The following values of Fermi velocities were calculated for 8 crystals that contain scandium with LAK, using VASP. All structures were relaxed with r2SCAN before these calculations. The mean atomic mass is derived from the formula of each crystal and is not a calculated quantity.

```
crystal             mean atomic mass (u)  mean Fermi velocity (×10⁵ m/s)
Sc3Cu (Cu3Au type)                 49.60                             1.4
Sc2C (CdI2 type)                   33.97                             2.3
ScNbCS (R3m)                       45.48                             3.2
ScVN2 (R-3m)                       30.98                             3.5
ScTaZnPt (P4mm)                   121.59                             4.2
ScTiN2 (R-3m)                      30.21                             5.9
ScZrN2 (R-3m)                      41.05                             8.2
ScHfN2 (R-3m)                      62.87                             8.9
```

The highest Fermi velocity in the table belongs to ScHfN2, at 8.9 ×10⁵ m/s. The lowest Fermi velocity belongs to Sc3Cu, at 1.4 ×10⁵ m/s. The mean atomic mass and the Fermi velocity show no clear relation in this table.